**Density of states near the Fermi level, distance to the site's neighbours and change in volume per atom of point defects in crystals that contain magnesium**

Each row of the table is one of 9 point defects in crystals that contain magnesium, and the columns give the density of states near the Fermi level, distance to the site's neighbours and change in volume per atom. These values were obtained by calculation with HSE06 in the unnamed plane-wave code.

| crystal | crystal structure | defect | DOS within 0.4 eV of the Fermi level (states/eV per atom) | mean distance to neighbours (Å) | change in volume (%) |
|---|---|---|---|---|---|
| BaMg2Ge2 | I4/mmm | Pb-doped, cell of 25 atoms | 0.3 | 2.959 | 2.1 |
| BaMgAgGe2 | I-4m2 | Sn-doped, cell of 25 atoms | 0.2 | 2.840 | 1.8 |
| MgPt5P | P4/mmm | Pb-doped, cell of 28 atoms | 0.2 | 2.862 | 1.7 |
| La2MgZn3Al4 | P-4m2 | Sn-doped, cell of 30 atoms | 0.3 | 2.738 | 1.2 |
| MgGa3Ni4 | R-3m | Al-doped, cell of 32 atoms | 0.3 | 2.462 | -0.2 |
| YMgCu | P-62m | 5.56% Lu | 0.7 | 3.176 | -0.2 |
| Mg2Pt | I4/mcm | Mn-doped, cell of 24 atoms | 0.3 | 2.700 | -0.4 |
| MgCu2O3 | Pmmn | 16.7% C | 0.2 | 2.110 | -0.5 |
| Ba2MgGa7 | P-4m2 | Ag-doped, cell of 40 atoms | 0.3 | 2.680 | -0.5 |

Sort the rows by change in volume per atom and the distance to the site's neighbours mostly climbs along with it, so a larger change in volume per atom usually means a larger distance to the site's neighbours. Sn-doped BaMgAgGe2 and YMgCu with 5.56% Lu run against this tendency. Sn-doped BaMgAgGe2 has the larger change in volume per atom of the two (1.8 % and -0.2 %), while its distance to the site's neighbours is smaller (2.840 Å and 3.176 Å).